The following table summarizes the gap between filled and empty levels and maximum atomic spin moment of 6 point defects in crystals that contain phosphorus, as calculated with VASP at the HSE03 level. The crystal structures had been relaxed beforehand with r2SCAN.

| crystal | crystal structure | defect | gap between filled and empty levels (eV) | max. spin moment of an atom (μB) |
|---|---|---|---|---|
| LiVPO5 | Pnma | Zn-doped, cell of 32 atoms | 0.000 | 1.334 |
| Al6GaP7 | Cm | Ti-doped, cell of 42 atoms | 1.589 | 0.828 |
| SnPS3 | Pc | S-on-P antisite (site 2 of 2), cell of 40 atoms | 1.007 | 0.360 |
| Ga5SbAsP3 | R3m | Ga vacancy (site 5 of 5), cell of 29 atoms | 0.000 | 0.151 |
| Al7As6P | R3m | As vacancy (site 4 of 6), cell of 41 atoms | 0.000 | 0.072 |
| Ga7Sb2As4P | R3m | As-on-Ga antisite (site 5 of 7), cell of 42 atoms | 0.042 | 0.000 |

The mean gap between filled and empty levels amounts to 0.014 eV for the 3 crystals that contain arsenic and to 0.865 eV for the others. For the crystals in the table, the maximum atomic spin moment gives no clear indication of the gap between filled and empty levels.